The minimum direct gaps shown here for 15 crystals of two elements were obtained by calculation, with LDA as the method and Quantum ESPRESSO 7.5 as the program. The geometry of each crystal comes from an earlier relaxation with r2SCAN. The mean atomic mass in the table is taken from the formula rather than from the calculations.

```json
[
  {"crystal": "ZnS", "structure": "wurtzite", "minimum direct gap (eV)": 1.95, "mean atomic mass (u)": 48.72},
  {"crystal": "HfO2", "structure": "rutile", "minimum direct gap (eV)": 3.82, "mean atomic mass (u)": 70.16},
  {"crystal": "MgTe2", "structure": "Pa-3", "minimum direct gap (eV)": 1.06, "mean atomic mass (u)": 93.17},
  {"crystal": "SiO2", "structure": "rutile", "minimum direct gap (eV)": 5.55, "mean atomic mass (u)": 20.03},
  {"crystal": "MgTe", "structure": "NiAs type", "minimum direct gap (eV)": 1.72, "mean atomic mass (u)": 75.95},
  {"crystal": "GeC", "structure": "P3m1", "minimum direct gap (eV)": 3.11, "mean atomic mass (u)": 42.32},
  {"crystal": "SnC", "structure": "wurtzite", "minimum direct gap (eV)": 0.97, "mean atomic mass (u)": 65.36},
  {"crystal": "SnO2", "structure": "rutile", "minimum direct gap (eV)": 0.91, "mean atomic mass (u)": 50.24},
  {"crystal": "SiC", "structure": "R3m", "minimum direct gap (eV)": 3.14, "mean atomic mass (u)": 20.05},
  {"crystal": "SiGe", "structure": "Ama2", "minimum direct gap (eV)": 0.34, "mean atomic mass (u)": 50.36},
  {"crystal": "HfO2", "structure": "P2_1/c", "minimum direct gap (eV)": 4.05, "mean atomic mass (u)": 70.16},
  {"crystal": "Si5Ge", "structure": "P-3m1", "minimum direct gap (eV)": 0.96, "mean atomic mass (u)": 35.51},
  {"crystal": "CaO2", "structure": "I4/mmm", "minimum direct gap (eV)": 2.90, "mean atomic mass (u)": 24.03},
  {"crystal": "Si3Ge", "structure": "C2/m", "minimum direct gap (eV)": 0.77, "mean atomic mass (u)": 39.22},
  {"crystal": "I2O5", "structure": "P2_1/c", "minimum direct gap (eV)": 2.85, "mean atomic mass (u)": 47.69}
]
```

We see no systematic link between the mean atomic mass and the minimum direct gap among these crystals. Compare SiO2 with SiC. The mean atomic mass is almost equal (20.03 u against 20.05 u), while the minimum direct gap is 5.55 eV for the one and 3.14 eV for the other.